Using Elk 10.4.9 with WC, the densities of states near the Fermi level were calculated for 11 crystals of space group P-3m1, and the table below presents them side by side. Before these calculations, the crystal structures had been relaxed with a different method, namely PBEsol. The mean atomic mass given in the table is not a result of the calculations but follows directly from the chemical formula.

```
crystal   mean atomic mass (u)  DOS within 0.2 eV of the Fermi level (states/eV per atom)
HfWN2                     97.6                                                      0.211
Dy2CF2                    75.0                                                      2.138
HfNb2CN2                  67.4                                                      0.379
Zr2HfCN2                  66.8                                                      0.284
GaIn2P3                   65.4                                                      0.493
Al3Pd2                    58.8                                                      0.233
HfTi2CN2                  52.4                                                      0.333
Ni2RuSi6                  43.0                                                      0.255
Al6Ni2Ru                  42.3                                                      0.495
YSc2N3                    36.8                                                      0.026
LiMg2                     18.5                                                      0.436
```

Dy2CF2 stands out with a density of states near the Fermi level of 2.138 states/eV per atom, the highest in the table, while the density of states near the Fermi level of YSc2N3, at 0.026 states/eV per atom, is the lowest. Knowing the mean atomic mass of a crystal in this table tells us little about its density of states near the Fermi level, since the two are not related in any evident way.